# Computed transverse speed of sound, shear modulus and bulk modulus for crystals that contain palladium

Here you'll find 9 crystals that contain palladium. For each, the transverse speed of sound, shear modulus and bulk modulus were calculated with EAM in LAMMPS.

```
crystal	structure	transverse speed of sound (km/s)	shear modulus (GPa)	bulk modulus (GPa)
Fe2Pd	C2/c	2.2	45	158
Ni5Pd	P-3m1	2.6	62	149
Fe5Co4Pd	P4/m	2.7	67	186
FeCoNiPd	Pmmm	2.4	53	155
FeCo2Pd	P-6m2	2.3	50	160
Co3Ni7PdPt	Pmmm	2.5	66	181
Ni2PdPt2	Imm2	1.8	52	209
FeCoNiPd	P2/m	2.3	52	156
Fe3CoNi4Pd4	Pmm2	2.3	50	156
```

The shear modulus ranges from 45 GPa for Fe2Pd up to 67 GPa for Fe5Co4Pd. There is a general tendency here: the shear modulus is mostly higher where the transverse speed of sound is higher. Not every pair fits. The transverse speed of sound of FeCo2Pd is higher than that of Ni2PdPt2 (2.3 km/s against 1.8 km/s), and still the shear modulus of FeCo2Pd is lower (50 GPa against 52 GPa). The 6 crystals that contain iron have a mean shear modulus of 53 GPa, the others one of 60 GPa.